# Table of mean nearest-neighbour distance, maximum zone-centre phonon frequency without LO shift and lattice thermal conductivity at 300 K for crystals that contain lithium

The table holds 12 crystals that contain lithium with their mean nearest-neighbour distance, maximum zone-centre phonon frequency without LO shift and lattice thermal conductivity at 300 K, all calculated with PET-MAD-S 1.6 using UPET 0.3.1.

```
crystal      structure  mean nearest-neighbour distance (Å)  max. phonon at Γ, no LO shift (cm⁻¹)  lattice thermal conductivity at 300 K (W/(m K))
BaLiBi           P-6m2                                 3.14                                317.65                                             3.73
BaLiAs           P-6m2                                 2.91                                345.35                                             3.51
BaLiP            P-6m2                                 2.84                                359.29                                             4.06
Li2Te     antifluorite                                 2.81                                290.86                                             8.73
Li2Se     antifluorite                                 2.59                                336.89                                            11.35
Li2S      antifluorite                                 2.46                                373.14                                            14.14
LiGaSe2          I-42d                                 2.45                                339.37                                             9.45
LiZnN     half-Heusler                                 2.11                                480.62                                            16.01
Li2O      antifluorite                                 1.98                                562.61                                            27.06
LiCoO2            R-3m                                 1.96                                600.87                                            24.26
LiBC          P6_3/mmc                                 1.84                               1059.91                                            76.89
LiAlGeO4           I-4                                 1.80                                835.67                                            12.01
```

On the whole the lattice thermal conductivity at 300 K falls as the mean nearest-neighbour distance rises, with some exceptions. Li2O and LiAlGeO4 do not fit the trend: mean nearest-neighbour distance 1.98 Å against 1.80 Å, yet lattice thermal conductivity at 300 K 27.06 W/(m K) against 12.01 W/(m K), so the lattice thermal conductivity at 300 K of Li2O is higher. Taking only the 3 crystals that contain barium, I get a mean lattice thermal conductivity at 300 K of 3.77 W/(m K). The others give 22.21 W/(m K). The lattice thermal conductivity at 300 K runs from 3.51 W/(m K) for BaLiAs up to 76.89 W/(m K) for LiBC.